### Formation energy, density and mean nearest-neighbour distance of crystals of space group Immm

The table lists the formation energy, density and mean nearest-neighbour distance of 6 crystals of space group Immm, as calculated with PBE in VASP. Mean atomic masses are taken from the chemical formula and are not results of the calculations.

| crystal | formation energy (eV/atom) | mean atomic mass (u) | density (g/cm³) | mean nearest-neighbour distance (Å) |
|---|---|---|---|---|
| Hf2Nb3CN4 | -1.21 | 70 | 10.342 | 2.22 |
| NbW3Si8 | -0.37 | 72 | 8.638 | 2.64 |
| Au3BrCl2 | 0.14 | 124 | 7.586 | 2.64 |
| Cr2MoN3 | -0.34 | 40 | 7.173 | 2.07 |
| SnPb2TeS2 | -0.42 | 121 | 6.948 | 3.00 |
| Li2PdO2 | -1.39 | 30 | 4.760 | 1.97 |

The largest mean nearest-neighbour distance in the table is found for SnPb2TeS2 (3.00 Å), the smallest for Li2PdO2 (1.97 Å). Where the mean nearest-neighbour distance is larger, the mean atomic mass is usually higher too. This does not hold for SnPb2TeS2 and Au3BrCl2. The mean nearest-neighbour distance of SnPb2TeS2 is larger, 3.00 Å against 2.64 Å, while its mean atomic mass is lower, 121 u against 124 u.